Table of computed density and mean nearest-neighbour distance for crystals that contain tellurium

Below we give the density and mean nearest-neighbour distance for 8 crystals that contain tellurium, as calculated with rev-vdW-DF2 in Quantum ESPRESSO. We obtain the mean atomic mass from the chemical formula, not from the calculations.

```
crystal,structure,mean atomic mass (u),density (g/cm³),mean nearest-neighbour distance (Å)
PbTe,P6_3mc,167.4,7.516,3.0259
Ge2BiSbTe5,R3m,123.8,6.579,2.9733
GaTe,rock salt,98.7,6.469,2.9367
InTe,R-3m,121.2,5.512,2.8320
PtTeSe,P-3m1,133.9,9.740,2.6321
Mo2Te2SeS,P3m1,93.0,6.992,2.5725
WTeS,R3m,114.5,8.861,2.5380
ReMo3Te4S4,Pm,92.7,7.231,2.5343
```

The mean nearest-neighbour distance and the mean atomic mass follow a common trend: where the mean nearest-neighbour distance is larger, the mean atomic mass is usually higher too. The trend does not hold for GaTe and PtTeSe. Although the mean nearest-neighbour distance of GaTe is larger (2.9367 Å against 2.6321 Å), its mean atomic mass is lower (98.7 u against 133.9 u).